The table lists the basal-plane Drude plasma energy, mean nearest-neighbour distance and electron–phonon coupling constant of 7 crystals of space group P4/nmm, as calculated with PBEsol in the unnamed plane-wave code. The mean atomic mass follows from the chemical formula alone and is not a result of the calculations.

| crystal | mean atomic mass (u) | basal-plane Drude plasma energy (eV) | mean nearest-neighbour distance (Å) | electron–phonon coupling λ |
|---|---|---|---|---|
| NbGeSb | 95.77 | 2.268 | 2.7352 | 0.15 |
| NiPdGe | 79.25 | 3.391 | 2.3846 | 0.12 |
| TiCu | 55.71 | 4.673 | 2.5645 | 0.29 |
| ZrTaSi | 100.09 | 4.682 | 2.7259 | 0.24 |
| ZrS | 61.64 | 7.360 | 2.5916 | 1.44 |
| PdRu | 103.75 | 7.998 | 2.6292 | 0.47 |
| Cu2Sn | 81.93 | 8.381 | 2.5556 | 0.33 |

Of all crystals listed, ZrS has the largest electron–phonon coupling constant (1.44), while NiPdGe has the smallest (0.12). The basal-plane Drude plasma energy broadly follows the electron–phonon coupling constant: where the electron–phonon coupling constant is larger, the basal-plane Drude plasma energy is mostly higher too. One exception concerns ZrS and Cu2Sn. The electron–phonon coupling constant is larger for ZrS (1.44) than for Cu2Sn (0.33), while the basal-plane Drude plasma energy of ZrS, at 7.360 eV, is lower than that of Cu2Sn, at 8.381 eV.